Calculations with PBEsol in SIESTA provided the elastic constant C13 and lattice parameter c of the 8 crystals with the wurtzite structure in the table.

```
crystal  C13 (GPa)  c (Å)
InSb          24.3  7.600
HgTe          34.2  7.523
AlSb          27.3  7.181
GaSb          22.4  7.140
MgS           43.4  6.447
CdO           99.5  5.586
CuO          147.3  5.363
GaN           88.0  5.209
```

The highest elastic constant C13 in the table is found for CuO, with 147.3 GPa. The lowest elastic constant C13 is that of GaSb, with 22.4 GPa. For most pairs of crystals in the table, the one with the larger lattice parameter c has the lower elastic constant C13. One deviation concerns HgTe and GaSb: with 7.523 Å against 7.140 Å, HgTe has the larger lattice parameter c, yet its elastic constant C13, 34.2 GPa, is higher than the 22.4 GPa of GaSb. The mean elastic constant C13 is 24.7 GPa over the 3 entries that contain antimony and 82.5 GPa over all other entries. For AlSb 27.3 GPa, GaSb 22.4 GPa, InSb 24.3 GPa, the elastic constant C13 does not vary monotonically with the position of the exchanged element in its group.